# Crystals of space group Cmmm that contain oxygen: formation energy and volume per atom

The table lists the formation energy and volume per atom of 8 crystals of space group Cmmm that contain oxygen, calculated with BEEF-vdW in VASP 6.6.1. Unlike the other columns, the mean atomic mass does not come from the calculations but from the formula.

| crystal | formation energy (eV/atom) | mean atomic mass (u) | volume per atom (Å³) |
|---|---|---|---|
| Ta2O5 | −2.8666 | 63.13 | 14.19 |
| RuWO4 | −1.5154 | 58.15 | 11.27 |
| BaSrO4 | −1.9816 | 48.16 | 16.17 |
| SrCu2O3 | −1.3885 | 43.78 | 13.99 |
| SrCo2O3 | −1.4559 | 42.25 | 13.55 |
| SrNi2O3 | −1.4681 | 42.17 | 13.54 |
| RuGeO4 | −1.2330 | 39.62 | 10.46 |
| RuSiO4 | −1.7214 | 32.19 | 9.42 |

A larger volume per atom mostly goes with a higher mean atomic mass. Compare SrCu2O3 and RuWO4: volume per atom 13.99 Å³ and 11.27 Å³, mean atomic mass 43.78 u and 58.15 u. Despite the larger volume per atom, SrCu2O3 has the lower mean atomic mass. BaSrO4 has the largest volume per atom in the table (16.17 Å³), and RuSiO4 has the smallest volume per atom (9.42 Å³).